Minimum direct gaps of crystals that contain caesium

The table collects PBE+SOC results from SIESTA for the minimum direct gaps of 8 crystals that contain caesium. The structures come from a prior relaxation with PBEsol. The mean atomic mass follows from the formula alone and is not a result of the calculations.

```
crystal                    mean atomic mass (u)  minimum direct gap (eV)
CsRbH2 (R-3m)                             55.10                      2.5
Cs2Pb2Br3Cl3 (P-4m2)                     102.63                      0.6
Cs2Pb2Br3Cl3 (Pmmm)                      102.63                      0.6
CsKH2 (R-3m)                              43.51                      2.5
Cs2Pb2Br3Cl3 (P4mm)                      102.63                      0.7
CsAgH2 (R-3m)                             60.70                      0.5
CsPbF3 (cubic perovskite)                 79.42                      1.7
CsNaH2 (R-3m)                             39.48                      2.4
```

Crystals with a higher mean atomic mass tend to have a smaller minimum direct gap, although the trend is not strict. Compared with CsAgH2, Cs2Pb2Br3Cl3 (P4mm) has a higher mean atomic mass (102.63 u against 60.70 u) but a larger minimum direct gap (0.7 eV against 0.5 eV), contrary to the trend. Averaged over the 3 crystals that contain chlorine, the minimum direct gap is 0.6 eV, compared with 1.9 eV for the rest. These calculations do not establish that every crystal listed can be synthesised. Some are known only as theoretical structures.